**Results on density and volume per atom for crystals of two elements**

This report covers 6 crystals of two elements. Their density and volume per atom were obtained from PBE calculations carried out in the unnamed plane-wave code and are given in the following table. The mean atomic mass listed in the table is not a result of the calculations but follows directly from the chemical formula.

| crystal | mean atomic mass (u) | density (g/cm³) | volume per atom (Å³) |
|---|---|---|---|
| CdO5 (P-6m2) | 32.07 | 2.92 | 18.26 |
| Sc3H2 (R-3c) | 27.38 | 3.11 | 14.61 |
| Al4Co (P4/nbm) | 33.37 | 3.44 | 16.09 |
| CoSi (P1) | 43.51 | 6.64 | 10.87 |
| SnO (rock salt) | 67.35 | 6.67 | 16.76 |
| Mo5Si (F-43m) | 84.64 | 8.69 | 16.17 |

Of the crystals in the table, CdO5 has the largest volume per atom, at 18.26 Å³, and CoSi the smallest, at 10.87 Å³. A comparison of mean atomic mass and volume per atom across the table reveals no clear trend.

It is generally the case that PBE gives slightly larger volumes than measured, and hence slightly low densities.